The calculations used mBJ as implemented in VASP 6.6.1. They were carried out for 8 crystals of space group Immm that contain oxygen. The table gives the resulting band gaps. Each crystal structure was first relaxed with PBE. The present values were calculated afterwards. Mean atomic masses come from the formulas alone. No calculation was needed for them.

| crystal | mean atomic mass (u) | band gap (eV) |
|---|---|---|
| Mg2ZnO3 | 27.00 | 4.5 |
| SiGe3O8 | 31.16 | 3.9 |
| Hf2SiGeO8 | 48.81 | 3.3 |
| SiGeSn2O8 | 38.84 | 2.8 |
| La3Si2N3O4 | 48.24 | 2.2 |
| La3Ti2N3O4 | 51.54 | 1.7 |
| La3Ge2N3O4 | 55.67 | 1.3 |
| Mg2HgO3 | 49.53 | 1.2 |

Where the mean atomic mass is higher, the band gap is mostly smaller. Hf2SiGeO8 does not fit this pattern when set beside SiGeSn2O8. Its mean atomic mass is higher, 48.81 u against 38.84 u. Its band gap is larger, 3.3 eV against 2.8 eV.